In the following table, 7 films with (10-10) faces that contain oxygen are compared by their ionisation energy, band gap and electron affinity. These values come from calculations with HSE06@PBE in GPAW. Before these calculations, the crystal structures were relaxed with PBEsol, which is another method.

| crystal | crystal structure | film | ionisation energy (eV) | band gap (eV) | electron affinity (eV) |
|---|---|---|---|---|---|
| MgO(10-10) | P6_3/mmc | 12.1 Å | 6.5 | 4.663 | 1.9 |
| AlInO3(10-10) | P6_3/mmc | 5.6 Å | 7.3 | 3.181 | 4.1 |
| BeO(10-10) | wurtzite | 14.0 Å | 8.4 | 7.339 | 1.1 |
| GaInO3(10-10) | P6_3/mmc | 5.8 Å | 7.6 | 2.874 | 4.7 |
| ZnO(10-10) | wurtzite | 14.0 Å | 7.3 | 2.515 | 4.8 |
| Si5S2O8(10-10) | – | 7 Å, S at the surface | 7.4 | 2.635 | 4.8 |
| Mg2Zn3CdO6(10-10) | P31m | 14.9 Å | 7.2 | 3.139 | 4.0 |

Of the crystals in the table, BeO(10-10) has the largest band gap, at 7.339 eV, and ZnO(10-10) has the smallest band gap, at 2.515 eV. Crystals with a larger band gap mostly have a smaller electron affinity, although this is a tendency and not a strict rule. AlInO3(10-10) and Mg2Zn3CdO6(10-10) go against this tendency. AlInO3(10-10) has the larger band gap of the two (3.181 eV against 3.139 eV), but its electron affinity (4.1 eV) is larger than that of Mg2Zn3CdO6(10-10) (4.0 eV).